This entry collects work function and density of states near the Fermi level of 7 films that contain ruthenium. We calculated everything with RPBE, using SIESTA. The structures used here were relaxed with PBE first.

| crystal | crystal structure | film | work function (eV) | DOS within 0.2 eV of the Fermi level (states/eV per atom) |
|---|---|---|---|---|
| Ni2RuSi6(110) | Immm | 6.3 Å | 4.8 | 0.336 |
| Ru3Re(0001) | P6_3/mmc | 6.5 Å | 4.5 | 0.770 |
| TaNb3Ru4(010) | Cmmm | 18.0 Å | 3.8 | 0.875 |
| V2CoRuSi2(100) | Pmn2_1 | 3.7 Å | 4.4 | 1.018 |
| FeCo5Ru(100) | – | 8 Å, Ru at the surface | 4.0 | 1.261 |
| IrRu2(100) | Immm | 9.5 Å | 4.1 | 1.353 |
| ZrCrRu2(110) | P4/mmm | 6.7 Å | 3.7 | 1.422 |

In most cases the crystal with the higher density of states near the Fermi level has the smaller work function. IrRu2(100) and TaNb3Ru4(010) don't fit this. The density of states near the Fermi level of IrRu2(100) is higher (1.353 states/eV per atom vs. 0.875 states/eV per atom), but its work function of 4.1 eV is larger than the 3.8 eV of TaNb3Ru4(010). Of all crystals in the table, Ni2RuSi6(110) has the largest work function (4.8 eV) and ZrCrRu2(110) the smallest work function (3.7 eV).